Here we collect calculated maximum atomic spin moments for 12 crystals of two elements. The calculations used LDA and were run in GPAW. We took the structures as relaxed with PBE and did not relax them again. No calculation was needed for the mean atomic mass, since it follows from the formula.

```
crystal   structure  mean atomic mass (u)  max. spin moment of an atom (μB)
MnSe      NiAs type                    67                              3.83
MnHg      CsCl type                   128                              3.57
FePd3    Cu3Au type                    94                              3.17
MnZn      CsCl type                    60                              3.11
MnNi3    Cu3Au type                    58                              2.95
HfMn        WC type                   117                              2.65
FeCo3    Cu3Au type                    58                              2.48
FeNi         P4/nmm                    57                              2.39
FeCo2         P-6m2                    58                              2.03
MnIr         P4/mmm                   124                              1.99
CoAg        WC type                    83                              1.72
CoCu          P-3m1                    61                              1.59
```

The maximum atomic spin moment is largest for MnSe (3.83 μB) and smallest for CoCu (1.59 μB). Knowing the maximum atomic spin moment of a crystal in this table tells you little about its mean atomic mass. Although the maximum atomic spin moment of FePd3 (3.17 μB) is close to that of MnZn (3.11 μB), their mean atomic masses differ clearly, at 94 u and 60 u. The 4 crystals that contain cobalt have a mean maximum atomic spin moment of 1.96 μB, compared with 2.96 μB for the others.